## Density, effective hole mass and minimum direct gap for a set of crystals that contain zirconium

The density, effective hole mass and minimum direct gap given here for 9 crystals that contain zirconium were calculated, with r2SCAN as the method and VASP as the code.

| crystal | structure | density (g/cm³) | hole mass (mₑ) | minimum direct gap (eV) |
|---|---|---|---|---|
| ZrHfO4 | P2_12_12 | 7.51 | 2.6 | 4.9 |
| ZrTiSnPbO6 | Imm2 | 6.83 | 0.6 | 2.5 |
| ZrGe2O6 | Immm | 6.13 | 1.6 | 1.5 |
| ZrO2 | Pca2_1 | 5.98 | 1.9 | 4.5 |
| Zr3SiO8 | Pmmm | 5.79 | 1.1 | 1.9 |
| ZrGeO4 | P-42_1m | 5.70 | 2.0 | 3.2 |
| Zr2SiGeO8 | I-4m2 | 4.99 | 2.7 | 5.4 |
| ZrSiO4 | Pmn2_1 | 4.93 | 1.8 | 3.1 |
| ZrSi3O8 | Immm | 4.62 | 1.6 | 3.8 |

ZrHfO4 has the highest density in the table, 7.51 g/cm³, and ZrSi3O8 the lowest, 4.62 g/cm³. We see no clear connection between the minimum direct gap and the density among these crystals.